# Computed electronic permittivity, minimum optical phonon frequency and band gap for crystals of space group R-3m

The table gives the electronic permittivity, minimum optical phonon frequency and band gap calculated for 14 crystals of space group R-3m. The calculations were performed with the unnamed code at the r2SCAN level. The values of the mean atomic mass follow from the formula of each crystal and are not computed quantities.

```
crystal   electronic relative permittivity  min. optical phonon at Γ (cm⁻¹)  mean atomic mass (u)  band gap (eV)
Li2HCl                               3.144                              202                  12.6            4.7
LiAlO2                               2.909                              258                  16.5            7.5
NaAlO2                               2.785                              208                  20.5            5.9
LiCoO2                               6.034                              248                  24.5            1.9
BaTiF6                               2.530                              -38                  37.4            5.0
Sr3V2O8                              3.590                              -68                  37.9            4.1
K4BrCl3                              2.303                               53                  42.8            5.2
Ca3Ta2O8                             3.405                              -86                  46.9            4.8
GaP                                 10.974                               77                  50.3            1.0
Sr3Ta2O8                             3.334                             -102                  57.9            4.9
Cs2Ge2O3                             4.140                              -47                  65.6            1.5
Ba3Ta2O8                             3.460                              -50                  69.4            5.2
KLuS2                                4.530                              101                  69.5            2.7
KBiTe2                              10.161                               59                 125.8            1.4
```

A larger band gap is generally accompanied by a lower electronic permittivity, although the trend is not strict. An exception is found for Ba3Ta2O8 and Li2HCl. The band gap of Ba3Ta2O8 is larger (5.2 eV against 4.7 eV), yet its electronic permittivity is higher (3.460 against 3.144).

Down the group, the electronic permittivity varies without a consistent direction: Ca3Ta2O8 3.405, Sr3Ta2O8 3.334, Ba3Ta2O8 3.460. The electronic permittivity ranges from 2.303 for K4BrCl3 to 10.974 for GaP. The phonon frequencies are given in the table, with imaginary frequencies shown as negative values. The appearance of an imaginary frequency indicates that the structure is not stable in this form.